## Crystals of space group P-62m: calculated mean nearest-neighbour distance and formation energy

Using r2SCAN+rVV10 within VASP, we calculated the mean nearest-neighbour distance and formation energy of 9 crystals of space group P-62m. The results are collected in the table.

```
crystal  mean nearest-neighbour distance (Å)  formation energy (eV/atom)
CaAgP                                 2.7491                       −0.87
Ga5BN6                                1.7147                       −0.39
BSbN2                                 1.6684                        0.36
ScRhGe                                2.6111                       −1.07
Sc5GaN6                               2.0768                       −1.84
AlBN2                                 1.5503                       −1.12
ScNiGe                                2.5584                       −0.82
CaAgAs                                2.8228                       −0.90
GaInN2                                1.8959                        0.06
```

The formation energy ranges from −1.84 eV/atom for Sc5GaN6 to 0.36 eV/atom for BSbN2. No consistent trend connects the formation energy with the mean nearest-neighbour distance in the present data. Averaged over the 3 crystals that contain scandium, the formation energy is −1.24 eV/atom. The other crystals average −0.48 eV/atom.